### Crystals that contain oxygen and their extinction coefficient at 193 nm and reflectance at 589 nm

Below you'll find the extinction coefficient at 193 nm and reflectance at 589 nm of 8 crystals that contain oxygen. Everything was calculated in VASP at the r2SCAN (shifted to the evGW@r2SCAN gap) level. Just to be clear, the mean atomic mass comes from the formula, not from the calculations.

| crystal | structure | extinction coefficient at 193 nm | reflectance at 589 nm (%) | mean atomic mass (u) |
|---|---|---|---|---|
| Li8GeSnO8 | Amm2 | 0.00 | 5 | 20.8 |
| Li3NbO4 | I-43m | 0.00 | 9 | 22.2 |
| CaWO4 | I4_1/a | 0.00 | 10 | 48.0 |
| Li3BiO4 | I-43m | 0.77 | 10 | 36.7 |
| Ba2HfTiO6 | Fm-3m | 1.27 | 13 | 59.7 |
| TaAlPb2O6 | P4/mmm | 1.49 | 16 | 71.8 |
| HfSnPb2O6 | P4/mmm | 1.39 | 17 | 80.8 |
| ZrSnPb2O6 | P4/mmm | 1.76 | 18 | 72.0 |

The highest reflectance at 589 nm in the table belongs to ZrSnPb2O6, at 18 %, and the lowest to Li8GeSnO8, at 5 %. There's a general trend here: the higher the mean atomic mass, the higher the reflectance at 589 nm, more or less. It doesn't hold for HfSnPb2O6 compared with ZrSnPb2O6. Its mean atomic mass is higher (80.8 u against 72.0 u), yet its reflectance at 589 nm, at 17 %, is lower than that of ZrSnPb2O6, at 18 %. The 3 crystals that contain lead have a mean reflectance at 589 nm of 17 %, the rest 9 %.